The linear thermal expansion coefficient at 300 K and volume per atom given here for 19 crystals of space group Pm-3m that contain chlorine were obtained by calculation, with PBEsol as the method and VASP 6.6.1 as the code.

| crystal | linear thermal expansion at 300 K (×10⁻⁶/K) | volume per atom (Å³) |
|---|---|---|
| Rb4Br3Cl | 40.18 | 38.96 |
| KNa3Cl4 | 43.02 | 24.52 |
| Li4BrCl3 | 45.87 | 17.17 |
| Ag4BrCl3 | 28.60 | 20.88 |
| BaSr3Cl8 | 22.82 | 28.54 |
| K4H3Cl | 39.03 | 25.62 |
| Ba3SrCl8 | 22.43 | 30.46 |
| K4Br3Cl | 40.97 | 34.13 |
| RbK3Cl4 | 38.07 | 31.76 |
| Na4Br3Cl | 40.76 | 24.94 |
| Li3AgCl4 | 39.63 | 18.02 |
| K4ICl3 | 46.99 | 34.34 |
| Cs3RbCl4 | 38.14 | 39.80 |
| Rb3KCl4 | 38.50 | 34.02 |
| Rb4ICl3 | 46.18 | 39.21 |
| K4BrCl3 | 39.23 | 31.76 |
| Rb4BrCl3 | 38.73 | 36.41 |
| CsK3Cl4 | 40.92 | 33.95 |
| Ag4Br3Cl | 29.86 | 22.20 |

Looking at the linear thermal expansion coefficient at 300 K column, K4ICl3 stands at the top with 46.99 ×10⁻⁶/K, whereas Ba3SrCl8, at 22.43 ×10⁻⁶/K, has the smallest linear thermal expansion coefficient at 300 K of the table. No clear connection between the linear thermal expansion coefficient at 300 K and the volume per atom can be seen in these results.